Consider the following 9 point defects in crystals that contain aluminium. Their outward shift of the neighbours, maximum shift of a host atom and maximum atomic spin moment were calculated using VASP at the PBEsol level, and the results are given in the table.

| crystal | crystal structure | defect | mean outward shift of neighbours (Å) | max. shift of a host atom (Å) | max. spin moment of an atom (μB) |
|---|---|---|---|---|---|
| ScAlGa2O6 | R3 | Ga vacancy (site 2 of 2), cell of 39 atoms | 0.19 | 0.23 | 0.294 |
| MgAl4CuO8 | F-43m | O vacancy (next to 3 Al and 1 Mg), cell of 27 atoms | 0.18 | 0.20 | 0.171 |
| AlGa3O6 | R3 | Ga vacancy (site 2 of 3), cell of 39 atoms | 0.14 | 0.29 | 0.379 |
| Y2ScAlO6 | R-3 | Sc vacancy, cell of 39 atoms | 0.13 | 0.40 | 0.275 |
| Al3In5N8 | Cm | In vacancy (site 3 of 5), cell of 31 atoms | 0.12 | 0.18 | 0.483 |
| LaAlO3 | Imma | Al vacancy, cell of 39 atoms | 0.10 | 0.15 | 0.225 |
| GaAlP2 | R3m | Ga-on-P antisite (next to 3 Al and 1 Ga), cell of 28 atoms | 0.10 | 0.12 | 0.339 |
| MnAlCu2 | Heusler | Al-on-Cu antisite, cell of 32 atoms | 0.06 | 0.10 | 3.330 |
| NaAlI4 | Pnma | I vacancy (site 1 of 3), cell of 23 atoms | −0.18 | 0.18 | 0.178 |

The maximum shift of a host atom and the outward shift of the neighbours broadly rise together: the crystals with a larger maximum shift of a host atom are, for the most part, those with a larger outward shift of the neighbours. This does not hold for every pair. Although the maximum shift of a host atom of the I vacancy in NaAlI4 (0.18 Å) is larger than that of the Ga-on-P antisite in GaAlP2 (0.12 Å), the outward shift of the neighbours of the I vacancy in NaAlI4 is smaller: −0.18 Å against 0.10 Å.